## Calculated Young's modulus, bulk modulus, mean nearest-neighbour distance and longitudinal speed of sound of crystals of three elements

The table below lists the Young's modulus, bulk modulus, mean nearest-neighbour distance and longitudinal speed of sound of 11 crystals of three elements, as they were calculated with PBE in CP2K 2026.2.

```
crystal,structure,Young's modulus (GPa),bulk modulus (GPa),mean nearest-neighbour distance (Å),longitudinal speed of sound (km/s)
Nb2CrSi6,C222,329.9,179.6,2.5199,8.215
ZrHf3O8,C222,125.6,184.1,2.0553,5.736
Cd4TeS3,P-43m,43.4,48.2,2.6287,3.778
Ti2NbPt,Heusler,179.1,172.0,2.7574,5.152
LuYCu2,Heusler,94.5,74.5,2.9837,3.943
SrSnO3,cubic perovskite,211.5,127.3,2.2415,6.385
YAlIn2,P4/mmm,78.9,58.5,3.1917,4.029
CdHg2S3,P3m1,42.7,51.3,2.5900,3.392
Na4Br3Cl,Pm-3m,30.9,19.9,2.9814,3.592
Si2GeO6,C2,82.4,38.8,1.6479,5.276
LaHS,P4/nmm,106.2,78.3,2.6547,5.066
```

The bulk modulus ranged from 19.9 GPa for Na4Br3Cl to 184.1 GPa for ZrHf3O8. In most cases, a crystal with a higher Young's modulus than another also had a higher bulk modulus. This did not hold for SrSnO3 and ZrHf3O8. The Young's modulus of SrSnO3 was higher (211.5 GPa against 125.6 GPa), while its bulk modulus was lower (127.3 GPa against 184.1 GPa).